Table of Young's modulus and density for crystals that contain carbon

Below are 14 crystals that contain carbon, each with its Young's modulus and density as calculated with SevenNet-l3i5 in SevenNet.

\begin{tabular}{lrrr}
\hline
crystal & structure & Young's modulus (GPa) & density (g/cm³) \\
\hline
Al5Ga7C3 & P1 & 41 & 3.7 \\
Si5Ge2SnC4 & Cm & 139 & 4.3 \\
TiVC2 & Imma & 392 & 5.3 \\
Ti2CN & P4/mmm & 401 & 5.1 \\
Sc3InC & Pm-3m & 134 & 4.6 \\
Zr3HfNb2C3N3 & P31m & 346 & 8.2 \\
Zr4Ta3VC4N4 & P3m1 & 258 & 9.2 \\
HfTiC2 & Pmmn & 419 & 9.1 \\
Si3GeC2 & Imm2 & 179 & 3.7 \\
Nb2AlCN2 & I4mm & 298 & 6.7 \\
Si7C & Pmm2 & 121 & 2.4 \\
HfV2C3 & C2/m & 387 & 8.6 \\
Zr6B5C & C2/m & 254 & 5.9 \\
HfNbC2 & Pmmn & 413 & 10.3 \\
\hline
\end{tabular}

- The Young's modulus ranges from 41 GPa for Al5Ga7C3 up to 419 GPa for HfTiC2.
- Crystals with a higher Young's modulus mostly have a higher density too.
- Ti2CN and Zr4Ta3VC4N4 go against this. Ti2CN has the higher Young's modulus, 401 GPa to 258 GPa, while its density of 5.1 g/cm³ is lower than the 9.2 g/cm³ of Zr4Ta3VC4N4.
- Averaged over the 3 crystals that contain titanium, the Young's modulus is 404 GPa. Over the remaining ones it is 234 GPa.
- TiVC2 (Young's modulus 392 GPa) and HfV2C3 (Young's modulus 387 GPa) are nearly level in Young's modulus. In density they differ clearly, 5.3 g/cm³ against 8.6 g/cm³.